## Calculated distance to the site's neighbours, substitution energy and density of states near the Fermi level of point defects in crystals that contain germanium

Each row holds one of 8 point defects in crystals that contain germanium. The columns give the distance to the site's neighbours, substitution energy and density of states near the Fermi level, calculated with PBEsol in the unnamed code.

```
crystal,crystal structure,defect,mean distance to neighbours (Å),substitution energy (eV),DOS within 0.4 eV of the Fermi level (states/eV per atom)
WSiGe,Amm2,"Ga-doped, cell of 24 atoms",2.696,-0.2,0.222
IrGe4,P3_121,"As-doped, cell of 30 atoms",2.549,-0.1,0.230
TiSiGe,F222,"As-doped, cell of 36 atoms",2.739,-0.1,0.345
Ni4Si3Ge,R3,"As-doped, cell of 32 atoms",2.485,0.6,0.391
MnCo2Ge,Heusler,"Ga-doped, cell of 32 atoms",2.466,0.0,0.416
Hf2Ge,I4/mcm,"Ti-doped, cell of 24 atoms",3.156,0.3,0.465
Zr5Ge3,P6_3/mcm,"Sb-doped, cell of 32 atoms",2.992,0.4,0.565
Fe2CoGe,F-43m,"Ru-doped, cell of 32 atoms",2.483,1.2,0.686
```

Among these crystals, the distance to the site's neighbours is largest for Ti-doped Hf2Ge (3.156 Å). It is smallest for Ga-doped MnCo2Ge (2.466 Å). In this table, the distance to the site's neighbours does not follow the substitution energy in any clear way. The pure elements serve as the source and sink of exchanged atoms. All defects are neutral.